Calculated mean nearest-neighbour distance and Fermi velocity for crystals that contain platinum

For each of 14 crystals that contain platinum, the table gives the mean nearest-neighbour distance and Fermi velocity as calculated with PBEsol in VASP.

| crystal | mean nearest-neighbour distance (Å) | mean Fermi velocity (×10⁵ m/s) |
|---|---|---|
| AgPt (P3m1) | 2.7694 | 4.9 |
| Ag2PtIr (P4/mmm) | 2.7060 | 3.5 |
| PtReSb (half-Heusler) | 2.6661 | 2.7 |
| FeNiPt2 (P2/m) | 2.6193 | 3.4 |
| Cu2PtRh (R3m) | 2.5559 | 3.4 |
| NbPt2Mo (Pmm2) | 2.7476 | 5.1 |
| FeNiPdPt (P2/m) | 2.6064 | 3.0 |
| AgPt (WC type) | 2.7575 | 8.7 |
| MnPt (CsCl type) | 2.6646 | 5.6 |
| PtBi2 (I4/mmm) | 2.9562 | 7.5 |
| CdPtPb (half-Heusler) | 2.8187 | 9.5 |
| GaInAgPt (F-43m) | 2.8207 | 7.8 |
| YNbPt2 (Amm2) | 2.7557 | 3.2 |
| NaInPtPb (F-43m) | 2.9782 | 8.7 |

As a tendency, a higher Fermi velocity goes with a larger mean nearest-neighbour distance. MnPt and YNbPt2 run against this: MnPt has the higher Fermi velocity (5.6 ×10⁵ m/s against 3.2 ×10⁵ m/s), yet its mean nearest-neighbour distance is smaller, 2.6646 Å against 2.7557 Å. Another exception is Cu2PtRh. Although it has a higher Fermi velocity than PtReSb (3.4 ×10⁵ m/s compared with 2.7 ×10⁵ m/s), its mean nearest-neighbour distance of 2.5559 Å is smaller than the 2.6661 Å found for PtReSb.